Substitution energy, distance to the site's neighbours and change in volume per atom computed for phosphorus-doped crystals

The substitution energy, distance to the site's neighbours and change in volume per atom given here for 9 phosphorus-doped crystals are results of MACE-MPA-0 calculations carried out with MACE 0.3.16.

| crystal | crystal structure | defect | substitution energy (eV) | mean distance to neighbours (Å) | change in volume (%) |
|---|---|---|---|---|---|
| SrTiO3 | cubic perovskite | P-doped, cell of 40 atoms | 7.56 | 2.21 | 3.54 |
| MgAl2O4 | Cmcm | P-doped, cell of 70 atoms | 9.69 | 2.23 | 3.03 |
| RhB | NiAs type | P-doped, cell of 32 atoms | 0.17 | 2.27 | 1.69 |
| AlAgO2 | R-3m | P-doped, cell of 52 atoms | 5.93 | 2.34 | 2.01 |
| Zn3N2 | Ia-3 | P-doped, cell of 40 atoms | −0.49 | 2.37 | 2.87 |
| Ga2SbAs | R3m | P-doped, cell of 28 atoms | −0.04 | 2.44 | −0.96 |
| Zr2AlC | P6_3/mmc | P-doped, cell of 32 atoms | 0.21 | 2.46 | 2.06 |
| BeCd5Se3S3 | P3m1 | P-doped, cell of 48 atoms | 1.38 | 2.48 | 0.29 |
| RbYSO | Pmm2 | P-doped, cell of 32 atoms | 2.61 | 2.68 | 0.46 |

Among the crystals listed, the change in volume per atom is largest for P-doped SrTiO3 at 3.54 % and smallest for P-doped Ga2SbAs at −0.96 %. Crystals with a larger distance to the site's neighbours tend to have a smaller change in volume per atom. P-doped Zn3N2 does not follow this tendency. Compared with P-doped RhB, it has the larger distance to the site's neighbours (2.37 Å against 2.27 Å), but the larger change in volume per atom (2.87 % against 1.69 %). In addition, P-doped RbYSO deviates from the tendency when compared with P-doped Ga2SbAs. Its distance to the site's neighbours is larger (2.68 Å compared with 2.44 Å), whereas its change in volume per atom is larger than that of P-doped Ga2SbAs (0.46 % compared with −0.96 %). With atoms exchanged with the pure elements as reference, the energies of the neutral defects are given.